This table contains calculated formation energy, Poisson's ratio and mean nearest-neighbour distance for 8 crystals of space group Cc that contain oxygen. Method: MACE-MPA-0. Program: MACE. The mean atomic mass follows directly from the formula of each crystal and is not a result of the calculations.

```
crystal       formation energy (eV/atom)  Poisson's ratio  mean nearest-neighbour distance (Å)  mean atomic mass (u)
SiSnN2O                           -0.995           0.2404                               1.7495                  38.2
Na4GeO3                           -1.536           0.2738                               2.0983                  26.6
TiSiN2O                           -1.741           0.3169                               1.7193                  24.0
Al2Ga2CO4                         -1.924           0.2813                               1.8314                  29.9
ZrTiN2O                           -2.017           0.3080                               1.9726                  36.6
NbSbO5                            -2.079           0.2493                               1.9360                  42.1
ScBSO2                            -2.435           0.3293                               1.6170                  24.0
Sc4Ga2Ge3O15                      -2.645           0.3109                               1.8706                  32.4
```

Of all entries, ScBSO2 has the highest Poisson's ratio, 0.3293, and SiSnN2O the lowest Poisson's ratio, 0.2404. The table shows a tendency for the Poisson's ratio to be lower in crystals whose mean atomic mass is higher. An exception is ZrTiN2O: its mean atomic mass is higher than that of Na4GeO3 (36.6 u against 26.6 u), but its Poisson's ratio is higher (0.3080 against 0.2738).